This log entry collects the substitution energy, distance to the site's neighbours and maximum gap near the Fermi level of 18 tellurium-doped crystals, calculated at the r2SCAN level in VASP 6.6.1.

```
crystal	crystal structure	defect	substitution energy (eV)	mean distance to neighbours (Å)	max. gap near the Fermi level (eV)
BaMg2Bi2	P-3m1	Te-doped, cell of 30 atoms	-0.4	3.0068	1.10
Sr4As2O	I4/mmm	Te-doped, cell of 35 atoms	0.2	3.4917	1.60
YAlAsP	Pmm2	Te-doped, cell of 32 atoms	0.4	2.8828	0.91
CuI	zinc blende	Te-doped, cell of 32 atoms	0.6	2.4851	1.66
MgHgSe2	R3m	Te-doped, cell of 28 atoms	0.6	2.7779	0.61
CdZnS2	P3m1	Te-doped, cell of 36 atoms	0.7	2.6603	1.85
AlCuSe2	I-42d	Te-doped, cell of 32 atoms	0.8	2.5603	1.48
MgSe	wurtzite	Te-doped, cell of 36 atoms	1.0	2.7446	3.23
CaSe	rock salt	Te-doped, cell of 32 atoms	1.0	3.0725	2.46
MgCdS2	P3m1	Te-doped, cell of 36 atoms	1.2	2.7427	2.40
MgSiAs2	I-42d	Te-doped, cell of 32 atoms	1.3	2.7318	1.34
Hf3Se5S	–	Te-doped, sheet, cell of 36 atoms	1.3	2.8897	0.98
Al3In2As3P2	R3m	Te-doped, cell of 30 atoms	1.3	2.7391	1.05
Hf4CoIr3Sb4	P-43m	Te-doped, cell of 24 atoms	1.4	2.9672	1.30
BiSeI	Pnma	Te-doped, cell of 24 atoms	1.7	3.1298	0.91
K3BaSe2Cl	P4/mmm	Te-doped, cell of 28 atoms	3.0	3.3462	1.59
WO3	P4/nmm	Te-doped, cell of 32 atoms	5.7	1.9004	1.34
SiC	P3m1	Te-doped, cell of 40 atoms	7.7	2.1319	1.66
```

Looking down the maximum gap near the Fermi level column, the values run from 0.61 eV for Te-doped MgHgSe2 to 3.23 eV for Te-doped MgSe. Across these crystals, maximum gap near the Fermi level and distance to the site's neighbours do not follow each other in any evident way.